Crystals that contain manganese: maximum atomic spin moments

Given below are maximum atomic spin moments of 11 crystals that contain manganese, as calculated with LDA using CP2K. Prior to these calculations, all structures had been relaxed with PBE. The mean atomic mass column is fixed by composition and is not a result of the calculations.

```
crystal     structure  mean atomic mass (u)  max. spin moment of an atom (μB)
Mn3SnO           R-3m                  59.9                              3.46
Mn4Sb3As        P-6m2                  82.5                              3.62
Mn3SnC           R-3m                  59.1                              2.21
CaMnPb2        I4/mmm                 127.4                              4.17
Mn2Al5         P4/mbm                  35.0                              2.26
MnNi3      Cu3Au type                  57.8                              3.43
MnGe            P2_13                  63.8                              2.34
ScMn2SbO6          R3                  37.3                              4.75
Mn6AlGaC2       Fm-3m                  45.0                              1.71
MnTlO3            R3c                  61.5                              3.51
MnAsO4           Cmcm                  32.3                              3.85
```

The maximum atomic spin moment ranges from 1.71 μB for Mn6AlGaC2 to 4.75 μB for ScMn2SbO6. The mean atomic mass and the maximum atomic spin moment vary independently of each other in this set, as far as can be seen. The mean atomic mass of Mn3SnO (59.9 u) is close to that of Mn3SnC (59.1 u). Their maximum atomic spin moment, however, is 3.46 μB and 2.21 μB respectively. The mean maximum atomic spin moment is 3.89 μB for the 4 crystals that contain oxygen and 2.82 μB for all others.